The table below lists the formation energy, volume per atom, density and net spin moment per atom of 10 crystals of three elements, which I calculated with PBEsol in the unnamed plane-wave code.

| crystal | structure | formation energy (eV/atom) | volume per atom (Å³) | density (g/cm³) | net moment per atom (μB) |
|---|---|---|---|---|---|
| HoOs2Sn2 | I4/mmm | 0.1080 | 21.105 | 12.32 | 0.7 |
| Nb2Cu3O8 | P-1 | −1.6685 | 11.424 | 5.64 | 0.2 |
| Hf3VCo4 | Im-3m | −0.2556 | 14.380 | 11.87 | 0.6 |
| BaMnSn2 | I4/mmm | −0.1822 | 29.279 | 6.09 | 0.0 |
| FeCo2Ni | P3m1 | 0.0201 | 10.553 | 9.14 | 1.5 |
| MnFePt6 | I4/mmm | −0.2504 | 14.413 | 18.45 | 0.0 |
| FeCo3B4 | Pm | −0.4530 | 7.597 | 7.54 | 0.1 |
| Al2Co3Au3 | Fmmm | −0.1251 | 13.576 | 12.56 | 0.3 |
| K4IrO4 | I4/m | −1.2483 | 18.064 | 4.21 | 0.3 |
| VWO5 | Pmn2_1 | −2.2409 | 12.591 | 5.93 | 0.1 |

On the whole, crystals with a higher density also have a higher formation energy, though the rule is not strict. Not every pair fits. For MnFePt6 and FeCo2Ni the density is 18.45 g/cm³ and 9.14 g/cm³, the formation energy −0.2504 eV/atom and 0.0201 eV/atom, so MnFePt6 has the lower formation energy in spite of its higher density. If I average the density over the 3 crystals that contain oxygen, I get 5.26 g/cm³. For the rest the mean is 11.14 g/cm³. At one end of the range in density stands MnFePt6 with 18.45 g/cm³, at the other K4IrO4 with 4.21 g/cm³.